**Films with (110) faces and their calculated work function, density of states near the Fermi level and surface energy**

Using PBEsol in Quantum ESPRESSO, we obtain the work function, density of states near the Fermi level and surface energy of 10 films with (110) faces. The table below lists the results.

```
crystal        crystal structure    film  work function (eV)  DOS within 0.2 eV of the Fermi level (states/eV per atom)  surface energy (J/m²)
Ti(110)                      fcc   7.2 Å               3.376                                                      1.638                  2.089
Zr2Cu(110)                I4/mmm   6.8 Å               3.913                                                      1.360                  1.908
Ru(110)                      fcc   6.7 Å               4.479                                                      1.164                  3.259
MnFeNi2(110)                Pmmm   6.0 Å               4.860                                                      1.114                  2.439
WMo(110)                    Cmme   5.1 Å               4.319                                                      1.037                  3.455
HfTiCuRu(110)               P4mm   4.4 Å               4.126                                                      0.848                  1.948
TiSi(110)              rock salt  10.7 Å               4.484                                                      0.771                  2.198
RuMoSi(110)         half-Heusler   8.1 Å               4.452                                                      0.724                  2.687
W(110)                       bcc   9.0 Å               4.964                                                      0.701                  3.586
LiPd(110)              CsCl type  10.4 Å               3.992                                                      0.366                  1.187
```

The table shows a general tendency for the work function to increase along with the surface energy, although not in every case. WMo(110) and MnFeNi2(110) go against this tendency: WMo(110) has the higher surface energy (3.455 J/m² against 2.439 J/m²), yet its work function is smaller (4.319 eV against 4.860 eV). The surface energy is highest for W(110), at 3.586 J/m², and lowest for LiPd(110), at 1.187 J/m².